### Calculated surface energy, work function and mean nearest-neighbour distance of films that contain zirconium

For 12 films that contain zirconium, I ran PBEsol calculations in Quantum ESPRESSO and collected the surface energy, work function and mean nearest-neighbour distance in the table below.

| crystal | crystal structure | film | surface energy (J/m²) | work function (eV) | mean nearest-neighbour distance (Å) |
|---|---|---|---|---|---|
| Zr2HfN3(001) | I4/mmm | 13.6 Å | 1.707 | 2.21 | 2.21 |
| ZrTiN2(010) | Pmmn | 8.8 Å | 1.515 | 2.48 | 2.11 |
| ZrHf(11-20) | WC type | 9.5 Å | 1.923 | 3.20 | 3.01 |
| Zr2N(100) | rutile | 13.4 Å | 2.637 | 3.35 | 2.23 |
| Zr2Si(101) | I4/mcm | 8.2 Å | 2.201 | 3.39 | 2.71 |
| Zr2TiN3(10-10) | P-3m1 | 8.2 Å | 2.927 | 3.67 | 2.08 |
| ScZrCu2(110) | P4/mmm | 6.8 Å | 1.587 | 3.68 | 2.69 |
| ZrNb3C2N2(11-20) | P3m1 | 4.6 Å | 3.157 | 3.77 | 2.05 |
| Zr2Ag(001) | I4/mmm | 6.1 Å | 2.433 | 3.84 | 2.94 |
| ZrTiSiGe(010) | P2_1/m | 5.6 Å | 1.841 | 3.90 | 2.54 |
| ZrSiTe(100) | P4/nmm | 14.9 Å | 1.554 | 4.22 | 2.72 |
| ZrGe(001) | rock salt | 16.2 Å | 1.060 | 4.37 | 2.67 |

Zr2HfN3(001) sits at the low end with a work function of 2.21 eV, and ZrGe(001) at the high end with 4.37 eV. The work function does not follow the mean nearest-neighbour distance in any clear way across these crystals. A close match in mean nearest-neighbour distance does not mean a close work function. Zr2HfN3(001) and Zr2N(100) have 2.21 Å and 2.23 Å, but 2.21 eV and 3.35 eV.